Computed minimum direct gaps of crystals of space group R-3m

We calculated minimum direct gaps for 8 crystals of space group R-3m with r2SCAN+rVV10 in VASP 6.6.1, and the results are collected in the table below. We did not relax the structures in this step. That had already been done with rev-vdW-DF2. Mean atomic mass is listed for reference only. It comes from the formula, not from the calculations.

```
crystal   mean atomic mass (u)  minimum direct gap (eV)
La2GeI2                 120.85                      0.6
Tl2O                    141.59                      0.8
Bi2TeSe2                140.70                      0.8
GePbI2F2                 95.27                      2.3
HgCl2                    90.50                      2.5
SrGeI2F2                 75.34                      2.6
CdCl2                    61.10                      4.2
ZnCl2                    45.43                      4.9
```

The minimum direct gap is largest for ZnCl2, at 4.9 eV, and smallest for La2GeI2, at 0.6 eV. In most cases a larger minimum direct gap goes along with a lower mean atomic mass. The trend breaks for Tl2O and La2GeI2. With 0.8 eV against 0.6 eV, the minimum direct gap of Tl2O is larger, while its mean atomic mass of 141.59 u is higher than the 120.85 u of La2GeI2. The series ZnCl2 4.9 eV, CdCl2 4.2 eV, HgCl2 2.5 eV swaps one element for the next one down its group, and the minimum direct gap goes down each time. For minimum direct gap, the mean is 3.9 eV across the 3 crystals that contain chlorine and 1.4 eV across the others.